I calculated the ionisation energy, electron affinity and minimum direct gap of 9 films that contain indium with HSE06, using VASP 6.6.1, and collect the results in the table below. Before these calculations, I had relaxed all structures with LDA.

\begin{tabular}{lrrrrr}
\hline
crystal & crystal structure & film & ionisation energy (eV) & electron affinity (eV) & minimum direct gap (eV) \\
\hline
Sc2InN3(11-20) & P3m1 & 6.9 Å & 4.68 & 2.4 & 2.298 \\
ScInCu2O4(010) & C2/m & 8.1 Å & 4.95 & 3.0 & 1.948 \\
In3SbAsP(100) & Imm2 & 4.3 Å & 5.11 & 3.3 & 1.767 \\
ScInN2(110) & P4/mmm & 4.5 Å & 4.07 & 3.2 & 1.578 \\
Al5InSb6(10-10) & P31m & 6.5 Å & 5.48 & 4.4 & 1.546 \\
ScIn3Te2S2(100) & – & 8 Å, S at the surface & 5.90 & 4.6 & 1.433 \\
In3As2P(010) & Imm2 & 19.0 Å & 5.28 & 3.9 & 1.398 \\
ScIn3Te2Se2(100) & – & 8 Å, Se at the surface & 5.73 & 4.5 & 1.380 \\
GaInAsP(11-20) & R3m & 6.1 Å & 5.45 & 4.6 & 1.138 \\
\hline
\end{tabular}

As a rule, though not without exception, a crystal with a higher ionisation energy also has a larger electron affinity here. An exception is ScIn3Te2Se2(100): its ionisation energy of 5.73 eV is higher than that of GaInAsP(11-20) (5.45 eV), but its electron affinity is smaller, 4.5 eV compared with 4.6 eV.